A table of crystals of space group P-6m2 with their Young's modulus, bulk modulus and volume per atom

The table below lists the Young's modulus, bulk modulus and volume per atom of 20 crystals of space group P-6m2, all calculated with MACE-MPA-0 in MACE 0.3.16.

| crystal | Young's modulus (GPa) | bulk modulus (GPa) | volume per atom (Å³) |
|---|---|---|---|
| Cr2Mo2CN3 | 448.1 | 388 | 9.311 |
| RuMo3N4 | 369.1 | 352 | 9.883 |
| CoRh | 294.8 | 235 | 12.880 |
| Co7Si4 | 198.2 | 216 | 11.437 |
| TiAl2W3C2 | 271.9 | 202 | 13.386 |
| HgRu4Pb | 111.3 | 189 | 16.459 |
| TaNbP2 | 275.2 | 187 | 15.479 |
| TiCrAlC | 255.7 | 161 | 12.454 |
| HfVAlC | 248.7 | 159 | 14.255 |
| ScNi6AsP3 | 156.1 | 158 | 12.439 |
| HfNbAlC | 223.5 | 150 | 15.766 |
| Ti4AlCdC2 | 178.4 | 124 | 14.475 |
| ScTlCu2O4 | 76.2 | 115 | 14.444 |
| LiScO2 | 115.0 | 110 | 11.773 |
| Fe3Cu3Sn2 | 105.1 | 108 | 14.322 |
| Y2AgAuO4 | 83.3 | 105 | 17.170 |
| Mn3Cu3Sn2 | 95.0 | 73 | 15.034 |
| Al6SiGe | 27.5 | 64 | 16.253 |
| Gd2Se2S | 63.8 | 61 | 30.819 |
| Mn2PCl | 33.2 | 47 | 16.384 |

The Young's modulus is highest for Cr2Mo2CN3, at 448.1 GPa, and lowest for Al6SiGe, at 27.5 GPa. In most of the table, the bulk modulus grows with the Young's modulus, so that a higher Young's modulus tends to come with a higher bulk modulus.

One exception: HfNbAlC has a higher Young's modulus than HgRu4Pb (223.5 GPa against 111.3 GPa), while its bulk modulus is lower (150 GPa against 189 GPa). The same kind of exception appears with TaNbP2 and Co7Si4. Here TaNbP2 is the one with the higher Young's modulus, 275.2 GPa as opposed to 198.2 GPa, yet the bulk modulus of TaNbP2, 187 GPa, is lower than the 216 GPa found for Co7Si4. The 6 crystals that contain carbon have a mean Young's modulus of 271.1 GPa, the others one of 143.1 GPa.